The following table reports calculated change in volume per atom and distance to the site's neighbours for 16 point defects in crystals that contain silicon, obtained with CHGNet 0.3.0 in the chgnet package.

| crystal | crystal structure | defect | change in volume (%) | mean distance to neighbours (Å) |
|---|---|---|---|---|
| ZnSiN2 | Cm | 12.5% Au, +3% biaxial strain in the (11-20) plane | 0.19 | 2.18 |
| VPtSi | half-Heusler | 12.5% Al | 0.69 | 2.55 |
| Si7Ge | Cm | 3.57% Al | 0.96 | 2.47 |
| Si13Ge | R3m | Al-doped, cell of 42 atoms | 0.77 | 2.49 |
| ZrSi2 | Cmcm | Nb-doped, cell of 30 atoms | -1.01 | 2.78 |
| TaSi2 | Fddd | 6.25% Zr | 0.87 | 2.93 |
| Hf3Ni2Si3 | Cmcm | 16.7% Ge | 0.81 | 2.45 |
| Si | diamond | Fe-doped, cell of 32 atoms | -1.15 | 2.13 |
| SiGe | zinc blende | 3.7% As | -0.15 | 2.43 |
| SiGeN2O | P2_1 | 25% B | -5.33 | 1.56 |
| Si5GeN8 | Cc | Ce-doped, cell of 28 atoms | 6.24 | 2.14 |
| CaSi2 | R-3m | Ti-doped, cell of 24 atoms | -3.59 | 2.79 |
| SiGe2 | I-4m2 | 25% Sb | 8.98 | 2.64 |
| Co3NiSi8 | Pm-3m | 12.5% As | 2.35 | 2.40 |
| FeCo2Si | Heusler | Cu-doped, cell of 32 atoms | 0.22 | 2.50 |
| Si3Ge | P2/m | P-doped, cell of 32 atoms | -0.47 | 2.36 |

The change in volume per atom ranges from -5.33 % for SiGeN2O with 25% B to 8.98 % for SiGe2 with 25% Sb. We find no evident connection between the distance to the site's neighbours and the change in volume per atom for this set of crystals. A comparison of Fe-doped Si and Ce-doped Si5GeN8 reveals a clear difference in change in volume per atom (-1.15 % and 6.24 %) despite nearly equal values of the distance to the site's neighbours (2.13 Å and 2.14 Å).